Included here are 10 films with (010) faces, each with its work function and mean nearest-neighbour distance. The calculations were carried out in VASP at the PBE level.

```
crystal,crystal structure,film,work function (eV),mean nearest-neighbour distance (Å)
ZrHfN2(010),C2/m,4.8 Å,3.45,2.208
ZrTi2N3(010),Immm,6.6 Å,2.69,2.108
Zr2SiC(010),–,"8 Å, C at the surface",2.94,2.152
Al2Ni(010),P2_1/m,7.0 Å,4.20,2.388
ZnCuS2(010),Pmc2_1,6.5 Å,5.76,2.252
MnFe2(010),Cmmm,8.0 Å,4.76,2.397
NiGe(010),Pnma,7.0 Å,4.55,2.347
Fe5Ni(010),Cmmm,6.0 Å,4.70,2.447
TiRe(010),–,"9 Å, Ti at the surface",4.78,2.639
WMo2(010),Fmmm,6.7 Å,4.75,2.682
```

Crystals with a larger mean nearest-neighbour distance generally also have a larger work function, although the pattern is not without exceptions. The trend does not hold for Fe5Ni(010) and ZnCuS2(010). Although Fe5Ni(010) has the larger mean nearest-neighbour distance of the two (2.447 Å versus 2.252 Å), its work function of 4.70 eV is smaller than that of ZnCuS2(010) (5.76 eV). At 5.76 eV, the work function of ZnCuS2(010) is the largest in the table, whereas that of ZrTi2N3(010), at 2.69 eV, is the smallest. Averaged over the 3 entries that contain zirconium, the work function is 3.03 eV, compared with 4.79 eV for the rest.